The table below lists the net spin moment per atom, density of states near the Fermi level and degree of spin polarisation near the Fermi level of 7 crystals that contain chromium, all calculated with WC in GPAW 26.7.0. Before these calculations, all structures had been relaxed with PBEsol.

| crystal | structure | net moment per atom (μB) | DOS within 0.2 eV of the Fermi level (states/eV per atom) | degree of spin polarisation (%) |
|---|---|---|---|---|
| CrFeSiGe | P2_1 | 0.303 | 0.880 | 10.2 |
| TiCr3N4 | Pm-3m | 0.892 | 0.736 | 50.7 |
| CrMoN2 | R-3m | 0.654 | 0.628 | 37.5 |
| Zn2CrGe2 | Imm2 | 0.388 | 0.380 | 21.1 |
| ZrHfCrN3 | I4mm | 0.412 | 0.355 | 6.0 |
| HfTiCrN3 | I4mm | 0.339 | 0.353 | 11.2 |
| HfCrAlN3 | I4mm | 0.400 | 0.171 | 42.0 |

The density of states near the Fermi level is highest for CrFeSiGe, at 0.880 states/eV per atom, and lowest for HfCrAlN3, at 0.171 states/eV per atom. The net spin moment per atom does not follow the density of states near the Fermi level in any clear way in this set. The 3 crystals that contain hafnium have a mean density of states near the Fermi level of 0.293 states/eV per atom, against 0.656 states/eV per atom for the rest.

As with any calculation of this kind, it remains open whether all of these crystals can be made, and some of them exist only on paper.